**Films that contain silicon: surface energy, work function and density of states near the Fermi level**

So far, 11 films that contain silicon have been calculated with LDA in CP2K, and their surface energy, work function and density of states near the Fermi level are listed in the table.

| crystal | crystal structure | film | surface energy (J/m²) | work function (eV) | DOS within 0.2 eV of the Fermi level (states/eV per atom) |
|---|---|---|---|---|---|
| SiC(10-10) | NiAs type | 7.4 Å | 3.6 | 6.2 | 0.42 |
| ZrCo2Si2(100) | I4/mmm | 5.6 Å | 3.0 | 4.8 | 1.06 |
| TiSi(001) | Pnma | 5.0 Å | 2.8 | 4.5 | 1.17 |
| ZrTiSi2(010) | Pmc2_1 | 5.1 Å | 2.6 | 4.2 | 1.13 |
| MoSi2(110) | I4/mmm | 4.6 Å | 2.6 | 4.7 | 0.70 |
| Ti2SiGe3(100) | C2 | 6.5 Å | 1.8 | 4.4 | 0.64 |
| TiCoNiSi6(100) | I4mm | 7.2 Å | 1.8 | 4.9 | 0.41 |
| TiNiSi2(100) | Pmmn | 3.8 Å | 1.8 | 4.9 | 0.76 |
| CoNiSi4(101) | P4/mmm | 9.2 Å | 1.6 | 5.1 | 0.22 |
| Si2Sn(110) | I4_1/amd | 7.0 Å | 1.1 | 4.5 | 0.40 |
| NiSi(001) | P2_13 | 11.2 Å | 1.1 | 4.8 | 0.32 |

At 1.17 states/eV per atom, the density of states near the Fermi level of TiSi(001) is the highest in the set, while CoNiSi4(101) comes lowest with 0.22 states/eV per atom. With some exceptions, the crystals whose surface energy is higher also show a higher density of states near the Fermi level. For SiC(10-10) and ZrTiSi2(010), things go the other way: SiC(10-10) leads in surface energy with 3.6 J/m² against 2.6 J/m², but its density of states near the Fermi level is lower, at 0.42 states/eV per atom compared with 1.13 states/eV per atom.